Using r2SCAN in the unnamed plane-wave code, we calculated the effective electron mass and band gap of 18 crystals that contain aluminium, and the results are listed below.

| crystal | electron mass (mₑ) | band gap (eV) |
|---|---|---|
| ScAl2N3 (P6_3mc) | 0.898 | 3.6 |
| Zn3AlInO6 (R3m) | 0.272 | 1.9 |
| AlGa4N5 (R3m) | 0.200 | 2.5 |
| AlGa2In3As6 (P1) | 0.044 | 0.7 |
| GaAl3N4 (P-43m) | 0.455 | 4.0 |
| AlSb (zinc blende) | 0.306 | 1.5 |
| LuScAlBiO6 (R3) | 1.132 | 3.0 |
| Al6As5P (P3m1) | 0.391 | 2.0 |
| Sc3AlN4 (R-3m) | 0.310 | 0.6 |
| AlAgHg2S4 (I-42m) | 0.136 | 0.9 |
| Al3BiO6 (R3) | 0.626 | 3.2 |
| LaLuAl2O6 (R32) | 1.543 | 5.4 |
| NaMgAlO3 (C2/c) | 0.375 | 3.4 |
| ScZnAlO4 (Imma) | 0.390 | 4.0 |
| ScAlIn4As6 (P3m1) | 0.089 | 0.9 |
| AlGaInN3 (P6_3mc) | 0.172 | 1.3 |
| AlCuO2 (R-3m) | 0.718 | 2.2 |
| Al3AgP2Te2 (P-4m2) | 0.408 | 0.9 |

Crystals with a larger band gap tend to have a larger effective electron mass as well, though there are exceptions. Exceptions exist. Take AlGa4N5: its band gap, 2.5 eV, is larger than that of Al3AgP2Te2, 0.9 eV. Yet its effective electron mass, 0.200 mₑ, is smaller than that of Al3AgP2Te2, 0.408 mₑ. A further exception is ScZnAlO4 compared with AlCuO2. Its band gap is larger, 4.0 eV against 2.2 eV, but its effective electron mass of 0.390 mₑ is smaller than the 0.718 mₑ of AlCuO2. The 4 crystals that contain indium have a mean effective electron mass of 0.144 mₑ. The rest average 0.563 mₑ. Of all entries, LaLuAl2O6 has the largest effective electron mass at 1.543 mₑ, and AlGa2In3As6 has the smallest effective electron mass at 0.044 mₑ.